Results for crystals of three elements: elastic constant C11 and elastic constant C12

The table lists elastic constant C11 and elastic constant C12 for 8 crystals of three elements, calculated with SevenNet-l3i5 in SevenNet 0.13.0.

| crystal | structure | C11 (GPa) | C12 (GPa) |
|---|---|---|---|
| Zr2MoN3 | P-3m1 | 385 | 234.5 |
| InCoO3 | cubic perovskite | 333 | 222.0 |
| NbPbO3 | cubic perovskite | 302 | 96.9 |
| TiAlCo2 | P4/mmm | 273 | 131.9 |
| GaRu6Sn | P-6m2 | 259 | 241.6 |
| YGaO3 | P6_3cm | 211 | 100.0 |
| CdPtSi | half-Heusler | 117 | 84.9 |
| RbNaSe | half-Heusler | 31 | 12.1 |

Elastic constant C11 and elastic constant C12 tend to move together here. Crystals with a higher elastic constant C11 mostly show a higher elastic constant C12. InCoO3 and GaRu6Sn do not follow this tendency. InCoO3 has the higher elastic constant C11 (333 GPa against 259 GPa), but its elastic constant C12 is lower (222.0 GPa against 241.6 GPa). The highest elastic constant C11 in the table belongs to Zr2MoN3 (385 GPa), the lowest to RbNaSe (31 GPa).